Each row of the table is one of 8 molybdenum vacancies, and the columns give the density of states near the Fermi level and defect formation energy. These numbers were not measured but calculated, with r2SCAN in GPAW.

| crystal | crystal structure | defect | DOS within 0.4 eV of the Fermi level (states/eV per atom) | defect formation energy (eV) |
|---|---|---|---|---|
| ZrMo2 | cubic Laves | Mo vacancy, cell of 23 atoms | 0.816 | 3.620 |
| TiMo6 | C2/m | Mo vacancy (next to 8 Mo), cell of 27 atoms | 0.733 | 3.434 |
| Pt2Mo | Immm | Mo vacancy, cell of 26 atoms | 0.646 | 1.353 |
| TiMo3CN3 | P3m1 | Mo vacancy (site 2 of 3), cell of 31 atoms | 0.428 | 4.286 |
| WMo3N4 | P-6m2 | Mo vacancy (site 2 of 2), cell of 31 atoms | 0.375 | -0.189 |
| Nb2MoSi6 | C222 | Mo vacancy, cell of 35 atoms | 0.315 | 3.683 |
| MoB2 | R-3m | Mo vacancy, cell of 23 atoms | 0.284 | 3.405 |
| HfMoN2 | P-6 | Mo vacancy (3-fold site), cell of 35 atoms | 0.271 | 3.955 |

Of all the crystals in the table, the Mo vacancy in TiMo3CN3 has the highest defect formation energy, at 4.286 eV, and the Mo vacancy in WMo3N4 has the lowest defect formation energy, at -0.189 eV. The defect formation energy and the density of states near the Fermi level show no clear connection in these results. The Mo vacancy in ZrMo2 and the Mo vacancy in Nb2MoSi6 have nearly the same defect formation energy, 3.620 eV and 3.683 eV, but their density of states near the Fermi level differs clearly: 0.816 states/eV per atom against 0.315 states/eV per atom.

The defects here are neutral, and their energies are given for atoms exchanged with the pure elements.